## Calculated band gaps of crystals that contain tantalum

For 12 crystals that contain tantalum, the band gaps have been calculated with HSEsol, using VASP. The results are collected in the table below. All calculations start from structures that had previously been relaxed with PBEsol. The mean atomic mass is included for reference. It is obtained from the formula and does not depend on the calculations.

| crystal | band gap (eV) | mean atomic mass (u) |
|---|---|---|
| YScTa2O8 (P2) | 5.7 | 51.98 |
| ScTaSi2O8 (I-4m2) | 5.3 | 34.17 |
| NaTa3O8 (Pmmn) | 4.6 | 57.82 |
| LiTa3O8 (Pmmn) | 4.5 | 56.48 |
| LiTaNbHO6 (R3) | 4.4 | 37.78 |
| K3Ta3B2O12 (P-62m) | 4.1 | 43.69 |
| Ta3AgO8 (Pmmn) | 2.8 | 64.89 |
| Ba2ScTaO6 (Pmm2) | 2.4 | 59.66 |
| TaVO5 (Pm) | 1.9 | 44.56 |
| TaNbP2 (Pc) | 0.0 | 83.95 |
| NaTa2BiO6 (Fm-3m) | 0.0 | 68.99 |
| TaAs (rock salt) | 0.0 | 127.94 |

A distinction can be drawn between the 3 crystals that contain scandium, with a mean band gap of 4.5 eV, and the rest, with 2.5 eV. The table shows a tendency for the band gap to decrease as the mean atomic mass increases, though not without exceptions. One departure from the trend concerns YScTa2O8 and LiTaNbHO6. With a mean atomic mass of 51.98 u, YScTa2O8 lies above LiTaNbHO6 at 37.78 u, but its band gap, 5.7 eV, is larger than that of LiTaNbHO6, 4.4 eV.